### Results for crystals with the fluorite structure: density and lattice parameter a

For 11 crystals with the fluorite structure, the density and lattice parameter a were calculated with PBE, using VASP 6.6.1. The results are given in the table below.

| crystal | density (g/cm³) | a (Å) |
|---|---|---|
| YTl2 | 8.49 | 7.302 |
| NaTe2 | 4.88 | 7.232 |
| RbP2 | 2.69 | 7.139 |
| BiP2 | 5.92 | 6.732 |
| PtSn2 | 10.22 | 6.551 |
| CsRe2 | 13.25 | 6.327 |
| PdS2 | 5.32 | 5.971 |
| MnAl2 | 3.77 | 5.765 |
| BeS2 | 2.65 | 5.684 |
| HfF2 | 9.35 | 5.359 |
| NiN2 | 5.69 | 4.659 |

The lattice parameter a is largest for YTl2, at 7.302 Å, and smallest for NiN2, at 4.659 Å. There is no clear tendency linking the lattice parameter a to the density here.